### Density of states near the Fermi level and defect formation energy across point defects in crystals that contain silicon

For 16 point defects in crystals that contain silicon we calculated the density of states near the Fermi level and defect formation energy with PBEsol in GPAW, and the table collects those values.

```
crystal      crystal structure                                                                defect  DOS within 0.4 eV of the Fermi level (states/eV per atom)  defect formation energy (eV)
Si4SnC                    Imm2                                    Si-on-C antisite, cell of 30 atoms                                                       0.24                         -1.50
SiC                       Imm2                      Si-on-C antisite (site 3 of 3), cell of 30 atoms                                                       0.16                         -1.41
NiSi2                 fluorite                                   Ni-on-Si antisite, cell of 24 atoms                                                       0.30                         -0.90
Ti3Co3SiGe2                P-6           Si-on-Ge antisite (next to 6 Co and 3 Ti), cell of 27 atoms                                                       0.74                         -0.68
CoWSi4                  P4/mmm                                     Co interstitial, cell of 25 atoms                                                       0.36                         -0.58
BaMg2Zn2Si3              P-4m2                                          Zn vacancy, cell of 31 atoms                                                       0.24                          1.09
HfTiSi4                   Amm2                     Ti-on-Si antisite (site 3 of 4), cell of 30 atoms                                                       0.38                          1.31
Si2GeSn                  P-6m2                                          Sn vacancy, cell of 31 atoms                                                       0.23                          1.51
Ti5Si3C               P6_3/mcm                                    Si-on-C antisite, cell of 36 atoms                                                       0.56                          1.53
Pt4Si3Ge                Pmn2_1                            Pt vacancy (site 3 of 3), cell of 31 atoms                                                       0.26                          1.62
WSi2                      Immm  W vacancy, −0.5% biaxial strain in the (100) plane, cell of 26 atoms                                                       0.16                          2.03
Pt2SiGe                   Pmma                  Pt vacancy (next to 2 Ge and 4 Si), cell of 31 atoms                                                       0.23                          2.04
ZrCuSiP                 P4/nmm                                          Si vacancy, cell of 31 atoms                                                       0.22                          2.11
Si7Sn                     P3m1                                          Sn vacancy, cell of 31 atoms                                                       0.22                          2.54
V2Co3Si4                 P-3m1                           Co vacancy (next to 8 Si), cell of 35 atoms                                                       0.53                          2.75
Ta2NbSi6                  C222                                          Nb vacancy, cell of 35 atoms                                                       0.30                          3.93
```

Compare the Sn vacancy in Si2GeSn and the Si-on-C antisite in Ti5Si3C. Their defect formation energy is nearly the same, 1.51 eV and 1.53 eV, but their density of states near the Fermi level differs clearly, 0.23 states/eV per atom against 0.56 states/eV per atom. Defect formation energy and density of states near the Fermi level don't seem to be connected in any clear way for these crystals. For the density of states near the Fermi level, the 3 crystals that contain titanium give a mean of 0.56 states/eV per atom, and all the others a mean of 0.27 states/eV per atom. The defects are neutral, and their energies are for atoms exchanged with the pure elements.